# Calculated elastic constant C11 and Young's modulus of crystals of space group R3m

The table below lists the elastic constant C11 and Young's modulus of 17 crystals of space group R3m, as calculated with PBE in VASP. The column for mean atomic mass requires no calculation, since it is determined by the formula.

\begin{tabular}{lrrr}
\hline
crystal & C11 (GPa) & Young's modulus (GPa) & mean atomic mass (u) \\
\hline
TaMoN & 379.67 & 201.64 & 96.97 \\
Ti2AlNi2P & 248.42 & 197.42 & 45.18 \\
ScAlN2 & 266.84 & 154.95 & 24.99 \\
SrTiO3 & 267.47 & 149.11 & 36.70 \\
Al2CS & 216.38 & 143.65 & 24.51 \\
AlBSbAs & 153.80 & 129.17 & 58.62 \\
InBSbP & 130.77 & 109.48 & 69.59 \\
Al4As3P & 133.91 & 104.27 & 45.46 \\
Al2Ga3As4P & 128.97 & 103.53 & 59.38 \\
AlIn4As3P2 & 99.01 & 74.42 & 77.30 \\
GaCuPCl & 110.01 & 72.23 & 49.92 \\
ScAgS2 & 100.24 & 63.37 & 54.24 \\
Zn2Cd2HgS5 & 86.68 & 55.16 & 71.65 \\
ZnHgSeS & 83.56 & 54.19 & 94.25 \\
MgCdSe2 & 70.83 & 41.72 & 73.66 \\
Mg2Zn2HgTe5 & 60.22 & 39.39 & 101.80 \\
SnPbTeS & 66.39 & 24.90 & 121.39 \\
\hline
\end{tabular}

A higher elastic constant C11 is, for the most part, accompanied by a higher Young's modulus. This does not hold for SrTiO3 and Ti2AlNi2P. The elastic constant C11 is 267.47 GPa for SrTiO3 and 248.42 GPa for Ti2AlNi2P, while the Young's modulus is 149.11 GPa and 197.42 GPa, so the Young's modulus of SrTiO3 is lower.

The values of elastic constant C11 are bounded by those of TaMoN and Mg2Zn2HgTe5, at 379.67 GPa and 60.22 GPa respectively. Averaged over the 3 crystals that contain mercury, the elastic constant C11 is 76.82 GPa. For the remaining crystals the mean is 169.48 GPa.